# Table of minimum optical phonon frequency and maximum zone-centre phonon frequency without LO shift for crystals that contain chlorine

For 11 crystals that contain chlorine, minimum optical phonon frequency and maximum zone-centre phonon frequency without LO shift as calculated with r2SCAN+rVV10 using VASP.

| crystal | structure | min. optical phonon at Γ (cm⁻¹) | max. phonon at Γ, no LO shift (cm⁻¹) |
|---|---|---|---|
| BiTeCl | P6_3mc | 19.9 | 196.4 |
| NiCl2 | R-3m | 176.8 | 276.7 |
| FeCl2 | R-3m | 159.2 | 278.1 |
| CuCl2 | C2/m | 99.2 | 303.8 |
| PdCl2 | C2/m | 52.0 | 323.2 |
| AuCl | P4_2/ncm | 28.6 | 340.1 |
| Ag2ReCl6 | R-3 | 18.6 | 354.2 |
| ScInAsCl | R3m | 45.8 | 375.8 |
| HfNCl | R-3m | 110.2 | 642.7 |
| AlClO | Pmmn | 131.5 | 826.6 |
| SiHCl2 | P2_1/c | 34.9 | 2266.7 |

In this table, maximum zone-centre phonon frequency without LO shift does not follow minimum optical phonon frequency in any clear way. NiCl2 has the highest minimum optical phonon frequency (176.8 cm⁻¹), and Ag2ReCl6 has the lowest minimum optical phonon frequency (18.6 cm⁻¹).